# The effective hole mass, minimum direct gap and effective electron mass of crystals of space group P4/mmm

For 10 crystals of space group P4/mmm, the effective hole mass, minimum direct gap and effective electron mass were calculated with PBE, using VASP. The results are collected in the table that follows. Relaxation of the crystal structures preceded these calculations and was carried out with PBEsol. The mean atomic mass in the table is not a result of the calculations. It follows directly from the chemical formula. Not every crystal in this list is known to be obtainable, and calculations of this sort cannot decide the question. A few exist only on paper.

<table>
<tr><th>crystal</th><th>hole mass (mₑ)</th><th>mean atomic mass (u)</th><th>minimum direct gap (eV)</th><th>electron mass (mₑ)</th></tr>
<tr><td>LaSc2S4Br</td><td>0.62</td><td>54.6</td><td>0.764</td><td>0.73</td></tr>
<tr><td>MgZrAl2O6</td><td>0.88</td><td>26.5</td><td>2.695</td><td>0.67</td></tr>
<tr><td>BaZrGa2O6</td><td>1.10</td><td>46.4</td><td>2.252</td><td>0.63</td></tr>
<tr><td>CaZrAl2O6</td><td>0.78</td><td>28.1</td><td>2.462</td><td>0.61</td></tr>
<tr><td>SrLi4Se2I2</td><td>0.69</td><td>58.6</td><td>2.078</td><td>0.56</td></tr>
<tr><td>BaTiSO2</td><td>0.58</td><td>49.9</td><td>0.847</td><td>0.35</td></tr>
<tr><td>Sc2AlGaN4</td><td>0.26</td><td>30.3</td><td>0.771</td><td>0.30</td></tr>
<tr><td>Rb5PI2</td><td>1.97</td><td>89.0</td><td>0.791</td><td>0.29</td></tr>
<tr><td>ZrPbSeO2</td><td>0.17</td><td>81.9</td><td>1.088</td><td>0.14</td></tr>
<tr><td>CsRbGe2I6</td><td>0.04</td><td>112.5</td><td>0.362</td><td>0.07</td></tr>
</table>

Among these crystals, LaSc2S4Br has the largest effective electron mass, at 0.73 mₑ, and CsRbGe2I6 the smallest, at 0.07 mₑ. Broadly speaking, mean atomic mass and effective electron mass move in opposite directions in this table. One departure from the rule concerns LaSc2S4Br and CaZrAl2O6. Although LaSc2S4Br has the higher mean atomic mass (54.6 u, compared with 28.1 u), its effective electron mass of 0.73 mₑ is larger than the 0.61 mₑ of CaZrAl2O6. SrLi4Se2I2 and Sc2AlGaN4 form another exception: SrLi4Se2I2 has the higher mean atomic mass (58.6 u against 30.3 u), yet its effective electron mass of 0.56 mₑ is larger than the 0.30 mₑ of Sc2AlGaN4.